Calculations with PET-OMat-S in UPET 0.3.1 gave the bulk modulus, lattice parameter a, elastic constant C33 and elastic constant C13 shown below for 7 crystals of space group R3 that contain carbon.

```
crystal    bulk modulus (GPa)  a (Å)  C33 (GPa)  C13 (GPa)
Ru4Ge3C                   171   7.04        316        116
Si11C                      94   6.44        212         40
Ru4SiC3                   140   6.13        185         94
Fe6RuOsC8                 205   5.90        477         84
Fe3RuC4                   200   5.89        482         78
Ge7C5                     122   5.85        337         19
Si5SnC6                   190   5.50        467         48
```

The elastic constant C33 and the bulk modulus tend to rise together. Where the elastic constant C33 is higher, the bulk modulus is mostly higher. Compare Si11C and Ru4SiC3. The elastic constant C33 is 212 GPa for Si11C and 185 GPa for Ru4SiC3, and the bulk modulus is 94 GPa for Si11C and 140 GPa for Ru4SiC3. The crystal with the higher elastic constant C33 thus has the lower bulk modulus, against the tendency. Fe6RuOsC8 has the highest bulk modulus in the table, 205 GPa, and Si11C the lowest, 94 GPa.